Crystals that contain titanium: calculated minimum optical phonon frequency and Young's modulus

Listed below are 8 crystals that contain titanium, each with its minimum optical phonon frequency and Young's modulus as calculated with PET-OMat-S in UPET 0.3.1.

| crystal | min. optical phonon at Γ (cm⁻¹) | Young's modulus (GPa) |
|---|---|---|
| TiVN2 (P4/mmm) | 158.1 | 395 |
| HfTi2MoSi4 (Pm) | 138.5 | 226 |
| TiWN (I4_1md) | 108.5 | 218 |
| TiAl4Mo (P2/m) | 113.7 | 163 |
| TiTaAl8Co2 (Imm2) | 63.6 | 142 |
| Ti2AlCu (P4mm) | 152.1 | 142 |
| Ti3NbC4 (P-43m) | 192.1 | 140 |
| RbTiPBr2 (P-6m2) | 65.8 | 27 |

No clear connection between the Young's modulus and the minimum optical phonon frequency appears in these data. Similar in Young's modulus (142 GPa and 140 GPa), the crystals TiTaAl8Co2 and Ti3NbC4 nonetheless differ markedly in minimum optical phonon frequency, at 63.6 cm⁻¹ and 192.1 cm⁻¹.